This memo reports density of states near the Fermi level and volume per atom for 13 crystals of space group P6_3/mmc. All values come from LDA calculations in Quantum ESPRESSO.

| crystal | DOS within 0.2 eV of the Fermi level (states/eV per atom) | volume per atom (Å³) |
|---|---|---|
| Sn | 0.05 | 33.8 |
| YMg2 | 0.91 | 24.7 |
| NbS2 | 0.85 | 18.3 |
| Li2CuSb | 0.08 | 16.8 |
| Ag | 0.27 | 16.0 |
| Al | 0.40 | 15.9 |
| HfC | 0.09 | 14.2 |
| MoP | 0.42 | 13.9 |
| Li2CuAs | 0.08 | 13.9 |
| Li2CuP | 0.09 | 12.5 |
| MoC | 0.35 | 10.1 |
| WMoN2 | 0.34 | 9.7 |
| TiMoN2 | 0.39 | 9.4 |

The table shows no clear relation between the volume per atom and the density of states near the Fermi level.